### Crystals of four elements: calculated density of states near the Fermi level, density and mean nearest-neighbour distance

For 18 crystals of four elements, the density of states near the Fermi level, density and mean nearest-neighbour distance were calculated with revPBE in SIESTA. The values are collected in the following table. The mean atomic mass requires no calculation, since it is determined by the formula alone.

\begin{tabular}{lrrrr}
\hline
crystal & mean atomic mass (u) & DOS within 0.2 eV of the Fermi level (states/eV per atom) & density (g/cm³) & mean nearest-neighbour distance (Å) \\
\hline
AlAgPtRu (F-43m) & 107.75 & 0.953 & 11.540 & 2.7208 \\
Ni3Cu2AgBi2 (Pmm2) & 103.63 & 0.665 & 10.442 & 2.6447 \\
ZrTi2NiSi4 (Pm) & 44.75 & 0.624 & 4.671 & 2.4477 \\
AlNiAgPt (F-43m) & 97.16 & 0.546 & 10.843 & 2.6837 \\
Ni3Pd2RuSi3 (Amm2) & 63.80 & 0.510 & 8.241 & 2.3628 \\
HfTi3P3C (R3m) & 53.38 & 0.490 & 5.932 & 2.4185 \\
Co3PdSi2Ge2 (Pm) & 60.58 & 0.481 & 7.386 & 2.3422 \\
TiTaNb2N4 (R3m) & 58.83 & 0.458 & 9.158 & 2.1849 \\
LaYTi2O6 (Fm-3m) & 41.95 & 0.438 & 5.662 & 2.1374 \\
BaSrRu2O6 (Imm2) & 52.31 & 0.403 & 6.601 & 2.1447 \\
LaCuSbO (P4/nmm) & 85.05 & 0.383 & 6.583 & 2.5467 \\
Ca2NbRuO6 (I4/m) & 37.01 & 0.371 & 4.982 & 2.0979 \\
TiNbCN (R3m) & 41.70 & 0.359 & 6.485 & 2.1760 \\
GaCuAg5Sn (Pmm2) & 98.92 & 0.277 & 8.932 & 2.8800 \\
Na2CuSbO4 (P-6m2) & 36.91 & 0.260 & 4.074 & 2.1090 \\
Ba2TiTaO6 (P4/mmm) & 59.95 & 0.248 & 7.181 & 2.1980 \\
AlBPN (Cm) & 20.69 & 0.132 & 2.797 & 1.8177 \\
AlIn4P2N3 (R3m) & 59.02 & 0.078 & 5.095 & 2.2361 \\
\hline
\end{tabular}

The mean nearest-neighbour distance ranges from 1.8177 Å for AlBPN to 2.8800 Å for GaCuAg5Sn. The mean atomic mass and the mean nearest-neighbour distance tend to rise together: where the mean atomic mass is higher, the mean nearest-neighbour distance is mostly larger too. The comparison of Ba2TiTaO6 with ZrTi2NiSi4 departs from the trend: the mean atomic mass is 59.95 u for Ba2TiTaO6 and 44.75 u for ZrTi2NiSi4, but the mean nearest-neighbour distance is 2.1980 Å and 2.4477 Å, so Ba2TiTaO6 has the smaller value.